Current results on layer spacing, ionisation energy and energy above the bulk for sheets that contain selenium

The table below lists the layer spacing, ionisation energy and energy above the bulk I have calculated so far for 7 sheets that contain selenium, using r2SCAN+D3(BJ) in GPAW.

```
crystal,form,layer spacing (Å),ionisation energy (eV),energy above the bulk (J/m²)
SnSeS,3 layers,6.10,6.488,0.296
SnSe2,4 layers,6.24,6.285,0.306
Bi2Se3,2 layers,9.81,5.849,0.312
Hf2SeS3,2 layers,6.01,6.346,0.332
HfTeSe,5 layers,6.51,4.916,0.343
HfSe2,4 layers,6.22,5.867,0.355
WSe2,2 layers,6.55,5.171,0.472
```

Broadly, a crystal with a larger layer spacing has a lower ionisation energy in these results. The trend fails for Bi2Se3 and HfTeSe. Bi2Se3 leads in layer spacing, 9.81 Å to 6.51 Å, and yet its ionisation energy of 5.849 eV is higher than the 4.916 eV of HfTeSe.